For 7 crystals that contain terbium, the table gives Fermi velocity, degree of spin polarisation near the Fermi level and net spin moment per atom. The values come from PBE calculations run in PySCF 2.15.1. The calculations start from structures already relaxed with PBEsol.

```
crystal	structure	mean Fermi velocity (×10⁵ m/s)	degree of spin polarisation (%)	net moment per atom (μB)
TbZn2Ga	Heusler	2.623	58.42	1.649
TbGaAg2	Heusler	7.072	17.25	1.525
LiTbSn	half-Heusler	2.805	17.83	2.473
LiTbBi	half-Heusler	2.732	33.64	2.727
LiTbSi	half-Heusler	3.499	34.34	2.406
LiTbIn	half-Heusler	2.859	15.11	2.380
TbGaCd2	Heusler	2.055	65.69	1.625
```

No clear trend links net spin moment per atom to degree of spin polarisation near the Fermi level in this set.